## Table of band gap and surface energy: films that contain oxygen

The table lists the band gap and surface energy of 10 films that contain oxygen, calculated with r2SCAN in GPAW.

\begin{tabular}{lrrrr}
\hline
crystal & crystal structure & film & band gap (eV) & surface energy (J/m²) \\
\hline
BaWO4(110) & I4\_1/amd & 11.3 Å & 4.66 & 0.4 \\
ZrTiO4(001) & C2/m & 7.2 Å & 3.32 & 1.5 \\
GeO2(0001) & P3\_221 & 5.7 Å & 2.73 & 1.9 \\
Ca2PbO4(010) & Pbam & 14.6 Å & 2.00 & 1.2 \\
AlInO3(10-10) & P6\_3/mmc & 11.4 Å & 1.87 & 1.2 \\
ZnO(110) & zinc blende & 11.3 Å & 1.47 & 1.1 \\
Zn2CdO3(100) & Cmc2\_1 & 10.1 Å & 1.24 & 1.1 \\
HfNbO4(100) & P-42\_1m & 9.6 Å & 0.56 & 1.0 \\
SbO2(001) & C2/c & 11.7 Å & 0.00 & 1.8 \\
InAgO2(10-10) & R-3m & 5.7 Å & 0.00 & 1.4 \\
\hline
\end{tabular}

The surface energy ranges from 0.4 J/m² for BaWO4(110) to 1.9 J/m² for GeO2(0001). In this table, the surface energy and the band gap show no clear relation.